### Crystals that contain silver and their calculated formation energy and volume per atom

For 9 crystals that contain silver, the formation energy and volume per atom given here were obtained from r2SCAN calculations carried out with the unnamed plane-wave code.

| crystal | formation energy (eV/atom) | volume per atom (Å³) |
|---|---|---|
| CuAgPt (half-Heusler) | 0.2220 | 16.55 |
| HfAg3 (P6_3/mmc) | 0.1907 | 18.44 |
| Cu2Ag (cubic Laves) | 0.0705 | 13.54 |
| MgTiTlAg (F-43m) | 0.0576 | 19.15 |
| InAg6Sn (Fm-3m) | 0.0102 | 18.60 |
| Al6NiAg3 (P-3m1) | -0.1076 | 16.54 |
| CdCuAgGeTe4 (I-4) | -0.2193 | 30.37 |
| ZnCuAgSnS4 (I-4) | -0.5386 | 21.32 |
| Na2CuAgI4 (P-42m) | -0.9196 | 37.08 |

The formation energy is highest for CuAgPt, at 0.2220 eV/atom, and lowest for Na2CuAgI4, at -0.9196 eV/atom. The volume per atom and the formation energy tend to move in opposite directions: where the volume per atom is larger, the formation energy is mostly lower. This is not without exceptions. CuAgPt, whose volume per atom of 16.55 Å³ is larger than that of Cu2Ag (13.54 Å³), has a formation energy of 0.2220 eV/atom, which is higher than the 0.0705 eV/atom of Cu2Ag.